**Density and mean nearest-neighbour distance across a set of crystals of space group P4/mmm**

The workflow computed density and mean nearest-neighbour distance for 8 crystals of space group P4/mmm. It used optB88-vdW as the method and CP2K as the program. The results are collected in the following table. The chemical formula alone gives the mean atomic mass. It is listed for reference, not as a calculated result.

| crystal | mean atomic mass (u) | density (g/cm³) | mean nearest-neighbour distance (Å) |
|---|---|---|---|
| Rb2IBr | 94.4 | 3.45 | 3.570 |
| HgPtTeSe | 150.6 | 10.60 | 2.853 |
| CdPtTeSe | 128.5 | 9.18 | 2.835 |
| ZnPtTeSe | 116.8 | 9.08 | 2.764 |
| ZnRu2Sn | 96.6 | 10.24 | 2.708 |
| MgO | 20.2 | 2.11 | 2.006 |
| LiCuH2 | 18.1 | 4.01 | 1.924 |
| WMoO6 | 47.0 | 5.63 | 1.903 |

Sorting by mean nearest-neighbour distance gives a rough picture of the mean atomic mass. Crystals with a larger mean nearest-neighbour distance mostly also have a higher mean atomic mass. The tendency does not hold for every pair. For Rb2IBr, the mean nearest-neighbour distance is larger than for CdPtTeSe (3.570 Å and 2.835 Å), but the mean atomic mass is lower (94.4 u and 128.5 u). The series ZnPtTeSe 2.764 Å, CdPtTeSe 2.835 Å, HgPtTeSe 2.853 Å replaces one element by the next one down its group. Each step raises the mean nearest-neighbour distance. The mean nearest-neighbour distance is largest for Rb2IBr (3.570 Å) and smallest for WMoO6 (1.903 Å).

Not all of these crystals are known to be makeable. Some exist only on paper, and calculations of this kind do not settle the question.